Calculated minimum direct gaps of crystals of four elements

We calculated the minimum direct gaps of 6 crystals of four elements. The method was revPBE, and the program was Quantum ESPRESSO 7.5. The results are in the table. The crystal structures had been relaxed with LDA before these calculations. The mean atomic mass in the table followed directly from each formula.

```
crystal     structure  minimum direct gap (eV)  mean atomic mass (u)
SnPbBi2O6          R3                      2.4                 83.99
TiPbBi2O6          R3                      2.3                 76.90
Ga5SbAs2P2      I-4m2                      0.7                 68.22
ZrHf2TiO8       P-4m2                      2.6                 52.01
BaCaSn2O6      P4/mmm                      2.5                 51.08
Al2GaInO6       P-3m1                      3.2                 33.45
```

We saw a tendency in the table. Where the minimum direct gap was larger, the mean atomic mass was mostly lower. SnPbBi2O6 went against this. Its minimum direct gap was larger than that of Ga5SbAs2P2 (2.4 eV against 0.7 eV). Yet its mean atomic mass was higher: 83.99 u against 68.22 u. The minimum direct gap was largest for Al2GaInO6 (3.2 eV) and smallest for Ga5SbAs2P2 (0.7 eV).